**Summary of distance to the site's neighbours, change in volume per atom and substitution energy for copper-doped crystals that contain nitrogen**

The table lists the distance to the site's neighbours, change in volume per atom and substitution energy of 6 copper-doped crystals that contain nitrogen, calculated with PBEsol in VASP.

| crystal | crystal structure | defect | mean distance to neighbours (Å) | change in volume (%) | substitution energy (eV) |
|---|---|---|---|---|---|
| CrMo3N4 | P-6m2 | Cu-doped, cell of 32 atoms | 2.1303 | 1.1 | 2.72 |
| Sr3CrN3 | P6_3/m | Cu-doped, cell of 28 atoms | 1.9760 | −0.9 | 2.90 |
| Ca2ZnN2 | I4/mmm | Cu-doped, cell of 25 atoms | 1.8180 | −1.0 | 0.69 |
| KNa2BN2 | I4/mmm | Cu-doped, cell of 30 atoms | 2.1926 | 1.0 | 1.16 |
| MgSiN2 | Pna2_1 | Cu-doped, cell of 32 atoms | 2.0666 | −0.7 | 3.71 |
| Mg3H3N | Pm-3m | Cu-doped, cell of 28 atoms | 2.0289 | −1.7 | 2.84 |

- For change in volume per atom, the extremes were Cu-doped CrMo3N4 at 1.1 % and Cu-doped Mg3H3N at −1.7 %.
- Crystals with a larger change in volume per atom mostly had a larger distance to the site's neighbours as well.
- One exception was Cu-doped CrMo3N4: its change in volume per atom was larger than that of Cu-doped KNa2BN2 (1.1 % against 1.0 %), yet its distance to the site's neighbours was smaller (2.1303 Å against 2.1926 Å).